Results for crystals of space group Cm that contain carbon: volume per atom, lattice parameter c and density

Below are 7 crystals of space group Cm that contain carbon with their volume per atom, lattice parameter c and density. All values come from PET-OMAD-S+D3(BJ) calculations run in UPET.

| crystal | volume per atom (Å³) | c (Å) | density (g/cm³) |
|---|---|---|---|
| HfSnC2 | 15.41 | 5.42 | 8.65 |
| GeSnC2 | 13.53 | 5.51 | 6.61 |
| Si5GeC6 | 10.41 | 5.35 | 3.79 |
| Si5SnC6 | 11.00 | 5.45 | 4.17 |
| Si3Ge3SnC | 18.77 | 6.41 | 4.79 |
| Ge3C5 | 10.12 | 5.29 | 5.70 |
| Si5PbC6 | 11.26 | 5.49 | 5.16 |

Si3Ge3SnC has the largest lattice parameter c, at 6.41 Å. Ge3C5 has the smallest, at 5.29 Å. The volume per atom and the lattice parameter c tend to rise together: where the volume per atom is larger, the lattice parameter c is usually larger. The tendency does not hold for HfSnC2 and Si5PbC6. With a volume per atom of 15.41 Å³ against 11.26 Å³, HfSnC2 still has a lattice parameter c of 5.42 Å, which is smaller than the 5.49 Å of Si5PbC6. Down the group, the lattice parameter c grows steadily (Si5GeC6 5.35 Å, Si5SnC6 5.45 Å, Si5PbC6 5.49 Å).